Crystals that contain titanium: shear modulus, elastic constant C11, bulk modulus and mean nearest-neighbour distance

We consider 8 crystals that contain titanium. Their shear modulus, elastic constant C11, bulk modulus and mean nearest-neighbour distance, given in the table, are results of SevenNet-l3i5 calculations carried out in SevenNet.

```
crystal,structure,shear modulus (GPa),C11 (GPa),bulk modulus (GPa),mean nearest-neighbour distance (Å)
TiZnSeC,R3m,16.05,71.9,46.10,2.130
TiMnPb2O6,P4/mmm,78.41,235.5,154.52,2.121
Ti3GaO6,R3,45.19,278.4,187.47,1.967
ZrHfTiGeO8,I-4,40.80,355.5,204.72,1.882
TiCd2SiO6,P4/mmm,81.63,350.1,207.87,1.978
Zr2TiN2O,I4/mmm,84.71,315.2,248.62,2.225
HfTiTaN3,P3m1,84.91,389.3,271.41,2.181
Ti2NbN3,P-3m1,116.04,423.4,282.94,2.140
```

Among these crystals, Ti2NbN3 has the highest shear modulus and TiZnSeC the lowest. In most cases, the crystals whose bulk modulus is higher are also those whose shear modulus is higher. One exception is ZrHfTiGeO8. Its bulk modulus of 204.72 GPa exceeds the 154.52 GPa of TiMnPb2O6, while its shear modulus, at 40.80 GPa, is lower than that of TiMnPb2O6, at 78.41 GPa.